Using Quantum ESPRESSO with PBEsol, we calculated the longitudinal speed of sound and transverse speed of sound for 11 crystals of two elements. The table shows what came out.

```
crystal     structure  longitudinal speed of sound (km/s)  transverse speed of sound (km/s)
YAl2      cubic Laves                                6.52                             4.001
NbS           WC type                                7.08                             3.980
NiRu2        P6_3/mmc                                6.46                             3.446
Y2O3            P-3m1                                6.23                             3.008
VFe         CsCl type                                6.34                             2.825
NiCu2            Immm                                5.57                             2.798
LiGa            Fd-3m                                4.58                             2.712
Ca2Pb    antifluorite                                3.60                             2.131
PbO         rock salt                                3.78                             1.913
K2Pt     antifluorite                                2.53                             1.339
V3Sn            Pm-3n                                5.01                             1.123
```

The longitudinal speed of sound and the transverse speed of sound mostly rise together here. The tendency does not hold everywhere. Compare V3Sn and Ca2Pb: the longitudinal speed of sound is 5.01 km/s for V3Sn and 3.60 km/s for Ca2Pb, while the transverse speed of sound is 1.123 km/s for V3Sn and 2.131 km/s for Ca2Pb, so the transverse speed of sound of V3Sn is lower. YAl2 has the highest transverse speed of sound here, 4.001 km/s, while V3Sn has the lowest transverse speed of sound, 1.123 km/s.